### The density and volume per atom of crystals that contain hafnium

For 10 crystals that contain hafnium, the density and volume per atom were calculated with PBE, using GPAW 26.7.0. The table collects the results. Unlike the other columns, the mean atomic mass comes from the chemical formula, not from the calculations.

| crystal | density (g/cm³) | mean atomic mass (u) | volume per atom (Å³) |
|---|---|---|---|
| ZrHf2Se6 (P-3m1) | 7.216 | 102 | 23.58 |
| ZrHfVRe3 (P6_3mc) | 14.164 | 147 | 17.18 |
| Hf7Nb2 (P-6m2) | 12.318 | 159 | 21.50 |
| Hf8C5 (R-3m) | 12.321 | 114 | 15.43 |
| HfMo2N3 (P-6m2) | 10.659 | 69 | 10.71 |
| HfTaC2 (C2/m) | 13.435 | 96 | 11.85 |
| HfTi3Si4 (P2_1/m) | 5.791 | 54 | 15.57 |
| HfSnO4 (R-3m) | 8.964 | 60 | 11.15 |
| Hf3W3Sb2 (R32) | 14.645 | 166 | 18.86 |
| ZrHfTi2O8 (Cmm2) | 5.786 | 41 | 11.80 |

There is a tendency for the volume per atom to be larger in crystals whose mean atomic mass is higher. ZrHfVRe3 and ZrHf2Se6 go against the tendency. With 147 u against 102 u, the mean atomic mass of ZrHfVRe3 is higher, while its volume per atom, 17.18 Å³, is smaller than that of ZrHf2Se6, 23.58 Å³. ZrHf2Se6 has the largest volume per atom in the table, 23.58 Å³, and HfMo2N3 has the smallest, at 10.71 Å³.